**Density, volume per atom, density of states near the Fermi level and Debye temperature of crystals of space group P3m1**

Here the density, volume per atom, density of states near the Fermi level and Debye temperature of 12 crystals of space group P3m1 are shown. Each value was calculated in VASP 6.6.1, with PBEsol as the method.

```
crystal	density (g/cm³)	volume per atom (Å³)	DOS within 0.2 eV of the Fermi level (states/eV per atom)	elastic Debye temperature (K)
Al2GaPN2	3.7	13.614	0.1	549.47
ZrNb3C2N2	7.9	11.032	0.4	655.99
Ga2SbAsN2	5.9	17.109	0.2	315.86
In2Cu2Au	10.5	17.516	0.3	241.88
NiPtRu2	14.4	13.170	1.3	397.65
Hf2TiCN2	11.2	10.974	0.3	601.31
AlGa2PN2	4.6	13.667	0.1	518.80
AlB3P4	2.8	13.429	0.1	776.45
TiCuAg	8.1	14.911	0.8	261.18
AlCuAgIr	11.4	14.185	0.4	340.94
Si3Sn	3.6	23.266	0.1	389.37
ZrWC	11.2	14.132	0.6	342.56
```

- The Debye temperature ranges from 241.88 K for In2Cu2Au to 776.45 K for AlB3P4.
- When the crystals are compared in pairs, the one with the higher Debye temperature usually has the smaller volume per atom.
- Not all crystals follow the trend, as Si3Sn and TiCuAg show. The Debye temperature is higher for Si3Sn (389.37 K versus 261.18 K), but the volume per atom of Si3Sn, 23.266 Å³, is larger than that of TiCuAg, 14.911 Å³.
- A further exception is found for Al2GaPN2 and NiPtRu2. The higher Debye temperature is held by Al2GaPN2 (549.47 K against 397.65 K), yet its volume per atom is larger: 13.614 Å³ compared with 13.170 Å³ for NiPtRu2.
- The 3 crystals that contain copper have a mean Debye temperature of 281.33 K. For the others, a mean of 505.27 K is found.